**Mean nearest-neighbour distance, Poisson's ratio and Debye temperature for a set of crystals of space group Cmc2_1**

Calculations with PBEsol in VASP 6.6.1 were performed for 9 crystals of space group Cmc2_1, and the resulting mean nearest-neighbour distance, Poisson's ratio and Debye temperature are collected in the table below. Unlike the other columns, the mean atomic mass was not calculated but derived from the formula.

```
crystal   mean atomic mass (u)  mean nearest-neighbour distance (Å)  Poisson's ratio  elastic Debye temperature (K)
Li2SiO3                  14.99                                 1.73           0.2377                          687.7
SiSn2C3                  50.26                                 1.98           0.2149                          595.6
Al3As2N                  40.80                                 2.10           0.2870                          462.1
Mg3Se2S                  43.82                                 2.49           0.3618                          265.2
CsRbS3                   62.91                                 2.58           0.2780                          162.3
Cs2S3                    72.40                                 2.60           0.2861                          138.7
CdHg2Se3                125.08                                 2.65           0.3748                          152.7
Cs2Se3                  100.55                                 2.85           0.2564                          124.6
Cs2Te3                  129.72                                 3.22           0.2546                          124.8
```

A higher Debye temperature tends to go with a smaller mean nearest-neighbour distance in this table. An exception is found in CdHg2Se3 and Cs2S3: CdHg2Se3 has the higher Debye temperature of the two (152.7 K against 138.7 K), yet its mean nearest-neighbour distance is larger than that of Cs2S3 (2.65 Å against 2.60 Å).

The highest Debye temperature in the table is found for Li2SiO3 (687.7 K), the lowest for Cs2Se3 (124.6 K). Along Cs2S3 138.7 K, Cs2Se3 124.6 K, Cs2Te3 124.8 K, where only one element moves down its group, the Debye temperature does not follow a single direction. Taken together, the 4 crystals that contain caesium give a mean Debye temperature of 137.6 K, the remaining ones a mean of 432.7 K.